# Computed band gaps of selected crystals of space group P-4m2

Listed are 16 crystals of space group P-4m2 with their band gaps, as calculated by HSE06 in PySCF. Structures relaxed previously with PBEsol were used for these calculations. The column of mean atomic mass is derived from the chemical formula alone.

```
crystal	mean atomic mass (u)	band gap (eV)
ZrHfO4	55.62	5.89
SiC3	16.03	2.60
AlInP2	50.94	2.31
Al4As3P	45.46	2.16
SiSnC2	42.70	2.04
ZnCdSe2	83.93	1.54
Ga4As3P	66.83	1.50
B2PN	16.65	1.40
GaBP2	35.62	1.10
B2AsN	27.64	0.78
In4As3P	89.38	0.43
SiSn3	96.05	0.27
GaInSb2	107.02	0.23
AlInBi2	139.94	0.00
In2SbAs	106.58	0.00
GaTlSb2	129.41	0.00
```

Each step down the group lowers the band gap, as the series Al4As3P 2.16 eV, Ga4As3P 1.50 eV, In4As3P 0.43 eV shows. On the whole, the mean atomic mass is lower where the band gap is larger, although the tendency is not strict. An exception is seen for ZrHfO4 and B2PN: ZrHfO4 has the larger band gap of the two (5.89 eV against 1.40 eV), yet its mean atomic mass is higher (55.62 u against 16.65 u). A further exception is found for AlInP2 and B2AsN: AlInP2 has the larger band gap (2.31 eV against 0.78 eV), yet its mean atomic mass is higher (50.94 u against 27.64 u).